For 13 oxygen vacancies, maximum shift of a host atom and outward shift of the neighbours were calculated with SevenNet-l3i5, using SevenNet.

```
crystal    crystal structure                                                                            defect  max. shift of a host atom (Å)  mean outward shift of neighbours (Å)
HfTiSi2O8               Cmmm                          O vacancy (next to 1 Hf, 1 O and 2 Si), cell of 23 atoms                          0.419                                  0.16
Na2AlGaO4                 Pc                                         O vacancy (site 4 of 4), cell of 31 atoms                          0.298                                 -0.26
WSiGe2O8                Cmm2                                         O vacancy (site 2 of 4), cell of 23 atoms                          0.277                                 -0.07
ZrTi3O8                   Pm                                         O vacancy (site 8 of 8), cell of 23 atoms                          0.243                                 -0.01
WO3                   P4/mmm  O vacancy (site 2 of 2), +2% biaxial strain in the (001) plane, cell of 31 atoms                          0.228                                  0.09
Ba2SnPbO6               C2/m                                         O vacancy (5-fold site), cell of 29 atoms                          0.217                                  0.03
Mg6ZnCrO8             P4/mmm                               O vacancy (next to 2 Cr and 4 Mg), cell of 31 atoms                          0.196                                 -0.03
AlGaO3                    Cm                                         O vacancy (site 4 of 6), cell of 29 atoms                          0.173                                 -0.05
BaSb2O6                P-31m                                                       O vacancy, cell of 26 atoms                          0.130                                 -0.05
ZrHf3O8                   P1                                         O vacancy (site 1 of 8), cell of 23 atoms                          0.112                                  0.00
HfO2                  P2_1/c                                         O vacancy (3-fold site), cell of 23 atoms                          0.106                                 -0.01
La3YO6                  P3m1                                         O vacancy (site 5 of 6), cell of 29 atoms                          0.084                                 -0.02
CdO                rock salt                                                       O vacancy, cell of 31 atoms                          0.022                                 -0.02
```

Here the outward shift of the neighbours says little about the maximum shift of a host atom. The largest maximum shift of a host atom belongs to the O vacancy in HfTiSi2O8 (0.419 Å), the smallest to the O vacancy in CdO (0.022 Å).